### Data for crystals of space group R3m that contain arsenic: calculated formation energy, volume per atom and density

The table below lists the formation energy, volume per atom and density of 9 crystals of space group R3m that contain arsenic. All values were calculated with PET-OMat-S in UPET 0.3.1.

| crystal | formation energy (eV/atom) | volume per atom (Å³) | density (g/cm³) |
|---|---|---|---|
| B5SbAs3P | 0.06 | 14.40 | 4.98 |
| Al3AsS3 | -0.09 | 21.16 | 2.83 |
| Ga7As6P | -0.34 | 23.38 | 4.91 |
| Al5SbAs3P | -0.41 | 24.21 | 3.51 |
| Al4BSb2As3 | -0.05 | 24.25 | 4.02 |
| Ga5SbAs3P | -0.28 | 24.40 | 4.94 |
| In5As2P2N | -0.06 | 25.50 | 5.21 |
| Ga7Sb6As | -0.16 | 29.12 | 5.27 |
| ZnSnSbAs | -0.08 | 29.42 | 5.37 |

Of the crystals listed, ZnSnSbAs has the highest density, at 5.37 g/cm³, and Al3AsS3 has the lowest density, at 2.83 g/cm³. The density and the volume per atom tend to go together here. Where the density is higher, the volume per atom is mostly larger as well.

One exception is B5SbAs3P. Its density is higher than that of Al5SbAs3P (4.98 g/cm³ against 3.51 g/cm³), yet its volume per atom is smaller (14.40 Å³ against 24.21 Å³). All densities here follow from one relation: the mean atomic mass over the volume per atom. If the mass is in u and the volume in Å³, the factor 1.6605 converts the result to g/cm³. Averaged over the 3 crystals that contain aluminium, the density is 3.45 g/cm³, compared with 5.11 g/cm³ for the rest. Consider B5SbAs3P 4.98 g/cm³, Al5SbAs3P 3.51 g/cm³, Ga5SbAs3P 4.94 g/cm³. One element moves down its group while the rest stay the same, yet the density goes up at some steps and down at others. B5SbAs3P and Ga7As6P have nearly the same density (4.98 g/cm³ and 4.91 g/cm³), but clearly different volumes per atom: 14.40 Å³ and 23.38 Å³.